The table below gives the density of states near the Fermi level and defect formation energy of 10 tin interstitials, as calculated with PBEsol in the unnamed code.

| crystal | crystal structure | defect | DOS within 0.4 eV of the Fermi level (states/eV per atom) | defect formation energy (eV) |
|---|---|---|---|---|
| YSn3 | Cu3Au type | Sn interstitial, cell of 33 atoms | 0.515 | 3.88 |
| Si2Ge3Sn | P3m1 | Sn interstitial, cell of 25 atoms | 0.278 | 2.63 |
| Sn4As3 | R-3m | Sn interstitial, cell of 29 atoms | 0.364 | 2.00 |
| AuSn4 | C2/c | Sn interstitial, cell of 31 atoms | 0.428 | 1.90 |
| Cu6SnO8 | Fm-3m | Sn interstitial, cell of 31 atoms | 0.478 | 0.77 |
| In2Ag9Sn | Cmmm | Sn interstitial, cell of 25 atoms | 0.278 | 2.63 |
| CoSn2 | I4/mcm | Sn interstitial, cell of 25 atoms | 0.513 | 5.47 |
| Li3Ag3Sn2 | Pmm2 | Sn interstitial, −1% biaxial strain in the (001) plane, cell of 33 atoms | 0.242 | 1.65 |
| Si3Sn | R-3m | Sn interstitial, cell of 33 atoms | 0.171 | 2.72 |
| GeSn | zinc blende | Sn interstitial, cell of 33 atoms | 0.236 | 2.73 |

For the crystals listed, knowledge of the defect formation energy gives little indication of the density of states near the Fermi level. The density of states near the Fermi level ranges from 0.171 states/eV per atom for the Sn interstitial in Si3Sn to 0.515 states/eV per atom for the Sn interstitial in YSn3. All defects considered are neutral. Their energies are given for atoms exchanged with the pure elements.